Data on formation energy and mean nearest-neighbour distance for crystals of space group P-3m1 that contain tellurium

Listed below are 8 crystals of space group P-3m1 that contain tellurium with their formation energy and mean nearest-neighbour distance, as obtained from rev-vdW-DF2 calculations in Quantum ESPRESSO. The mean atomic mass is not a calculated result. It follows from the chemical formula.

| crystal | formation energy (eV/atom) | mean nearest-neighbour distance (Å) | mean atomic mass (u) |
|---|---|---|---|
| TaMoTe3Se | −0.329 | 2.7115 | 123.1 |
| Ti2Ge2Te5 | −0.353 | 2.8207 | 97.7 |
| Pt2Bi2Te5 | −0.198 | 2.8744 | 160.7 |
| Au2Ge2Te5 | −0.049 | 2.8985 | 130.8 |
| Ge2As2Te5 | −0.026 | 2.9053 | 103.7 |
| Sc4PbTe7 | −1.073 | 2.9250 | 106.7 |
| Cd3Te2Se | −0.354 | 2.9482 | 111.9 |
| Pb2Bi2Te5 | −0.254 | 3.0883 | 163.4 |

Of all entries, Pb2Bi2Te5 has the largest mean nearest-neighbour distance, 3.0883 Å, and TaMoTe3Se the smallest mean nearest-neighbour distance, 2.7115 Å. Between mean atomic mass and mean nearest-neighbour distance there is no evident correlation here.